**Computed work function and density of states near the Fermi level of films with (010) faces**

The table lists work function and density of states near the Fermi level for 10 films with (010) faces. All values were calculated with LDA in SIESTA. These calculations start from structures already relaxed with PBE.

```json
[
  {"crystal": "NiIrSi2(010)", "crystal structure": "Pmc2_1", "film": "11.9 Å", "work function (eV)": 4.69, "DOS within 0.2 eV of the Fermi level (states/eV per atom)": 0.34},
  {"crystal": "TiPdSi2(010)", "crystal structure": "P2_1/m", "film": "7.1 Å", "work function (eV)": 4.59, "DOS within 0.2 eV of the Fermi level (states/eV per atom)": 0.64},
  {"crystal": "TaMo(010)", "crystal structure": "Cmmm", "film": "7.0 Å", "work function (eV)": 4.57, "DOS within 0.2 eV of the Fermi level (states/eV per atom)": 1.03},
  {"crystal": "TaWMo2(010)", "crystal structure": "Cmm2", "film": "9.1 Å", "work function (eV)": 4.49, "DOS within 0.2 eV of the Fermi level (states/eV per atom)": 0.81},
  {"crystal": "TaVH(010)", "crystal structure": "Fdd2", "film": "9.1 Å", "work function (eV)": 4.41, "DOS within 0.2 eV of the Fermi level (states/eV per atom)": 0.68},
  {"crystal": "Fe2CoNi(010)", "crystal structure": "Cm", "film": "5.0 Å", "work function (eV)": 4.20, "DOS within 0.2 eV of the Fermi level (states/eV per atom)": 1.20},
  {"crystal": "CoCuSi2(010)", "crystal structure": "Pmc2_1", "film": "17.3 Å", "work function (eV)": 4.10, "DOS within 0.2 eV of the Fermi level (states/eV per atom)": 0.44},
  {"crystal": "Na2Au2GePb(010)", "crystal structure": "Cm", "film": "9.3 Å", "work function (eV)": 3.71, "DOS within 0.2 eV of the Fermi level (states/eV per atom)": 0.35},
  {"crystal": "CaZrGa2Pb2(010)", "crystal structure": "Amm2", "film": "8.7 Å", "work function (eV)": 3.66, "DOS within 0.2 eV of the Fermi level (states/eV per atom)": 0.59},
  {"crystal": "ZrHfWN3(010)", "crystal structure": "Imm2", "film": "6.7 Å", "work function (eV)": 2.91, "DOS within 0.2 eV of the Fermi level (states/eV per atom)": 0.50}
]
```

Between the density of states near the Fermi level and the work function, this table shows no clear connection.